**Volume per atom, c/a ratio and shortest interatomic distance of crystals of two elements**

For this report, 11 crystals of two elements were studied. Their volume per atom, c/a ratio and shortest interatomic distance, as calculated with PBE in the unnamed plane-wave code, are shown in the table. The column with the mean atomic mass follows from the formula alone and is not a calculated result.

```
crystal  structure  volume per atom (Å³)   c/a  shortest distance (Å)  mean atomic mass (u)
BC5          I-4m2                  6.01  4.54                  1.528                    12
WC           P-6m2                 10.53  0.97                  2.207                    98
RuO2        rutile                 10.64  0.69                  1.955                    44
Co2Si       P4/nmm                 11.44  1.67                  2.250                    49
MoP          P-6m2                 14.54  0.99                  2.461                    63
NbSi2       P6_222                 14.74  1.38                  2.575                    50
PbO2        rutile                 14.82  0.68                  2.207                    80
NbP         I4_1md                 16.00  3.41                  2.542                    62
La2O3        P-3m1                 16.64  1.57                  2.370                    65
AlP         P6_422                 18.60  2.26                  2.409                    29
SnSe2       rutile                 28.90  0.61                  2.696                    92
```

Of the crystals in the table, BC5 has the largest c/a ratio, at 4.54, and SnSe2 has the smallest c/a ratio, at 0.61. Crystals with a higher mean atomic mass mostly have a smaller c/a ratio, although this is a tendency and not a strict rule. An exception is La2O3: its mean atomic mass is higher than that of RuO2 (65 u against 44 u), yet its c/a ratio is larger (1.57 against 0.69). Another case that does not fit is the comparison of WC with PbO2. Here WC reaches a higher mean atomic mass of 98 u, compared with 80 u for PbO2, and yet its c/a ratio of 0.97 is larger than the 0.68 of PbO2. MoP and NbP have nearly the same mean atomic mass (63 u and 62 u), but their c/a ratio is clearly different, 0.99 for MoP and 3.41 for NbP.

The volumes from PBE are usually slightly above the measured ones, so the calculated densities are slightly below them.